Here we summarize PBE calculations in GPAW 26.7.0 of the maximum atomic spin moment, density of states near the Fermi level and work function for 14 films that contain cobalt.

```
crystal	crystal structure	film	max. spin moment of an atom (μB)	DOS within 0.2 eV of the Fermi level (states/eV per atom)	work function (eV)
CoRh(10-10)	NiAs type	6.9 Å	1.9	1.40	4.9
Co3Ir(110)	Cmc2_1	8.7 Å	1.9	1.25	4.8
CoNiPt(001)	P2/m	12.8 Å	1.9	1.24	5.0
Co2Rh(11-20)	CdI2 type	5.2 Å	2.0	1.19	4.4
FeCoNi(100)	Imm2	6.2 Å	2.9	1.16	4.3
CoAg(10-10)	R-3m	6.3 Å	1.9	1.14	4.5
FeCoNi2(110)	Pmm2	8.1 Å	2.9	1.09	5.0
AlCo2Ni(100)	I4/mmm	3.6 Å	1.5	1.03	4.5
Fe3Co2(001)	–	7 Å, Co at the surface	2.6	1.01	4.0
MnCoPd2(110)	Pmmm	6.7 Å	3.9	0.97	4.7
ZrTiCoSi2(100)	I-4m2	3.8 Å	0.1	0.91	3.7
CoAu4(311)	–	12 Å, Co at the surface	2.0	0.88	5.1
CoCu(10-10)	P-3m1	8.7 Å	1.8	0.70	4.7
Al2CoCu(110)	P4/mmm	10.2 Å	0.6	0.45	4.7
```

Sorting the crystals by work function does not put them in any recognizable order of maximum atomic spin moment. The work function is largest for CoAu4(311), with 5.1 eV, and smallest for ZrTiCoSi2(100), with 3.7 eV.